# Results for crystals that contain zirconium: volume per atom and formation energy

We consider 6 crystals that contain zirconium. Their volume per atom and formation energy were computed in UPET 0.3.1 at the PET-OMat-S level and are listed below. The column for mean atomic mass is taken from the formula alone, not from the calculations.

| crystal | structure | volume per atom (Å³) | formation energy (eV/atom) | mean atomic mass (u) |
|---|---|---|---|---|
| Zr2HfTiSi4 | Pmm2 | 17.3 | -0.52 | 65.14 |
| ZrTiGe2 | P-6m2 | 19.1 | -0.60 | 71.09 |
| Zr6FeTeS | P-6 | 19.8 | -0.63 | 84.76 |
| Zr3CN2 | P-6m2 | 12.5 | -1.42 | 52.28 |
| ZrTi2Ta2N5 | Immm | 10.6 | -1.44 | 61.89 |
| Zr4CN3 | C2/m | 12.4 | -1.63 | 52.37 |

On the whole, the volume per atom is larger where the mean atomic mass is higher. This is a tendency, not a law. ZrTi2Ta2N5 is an exception. Its mean atomic mass is higher than that of Zr3CN2 (61.89 u against 52.28 u). Yet its volume per atom, 10.6 Å³, is smaller than that of Zr3CN2, 12.5 Å³. The volume per atom spans a range from 10.6 Å³ for ZrTi2Ta2N5 to 19.8 Å³ for Zr6FeTeS.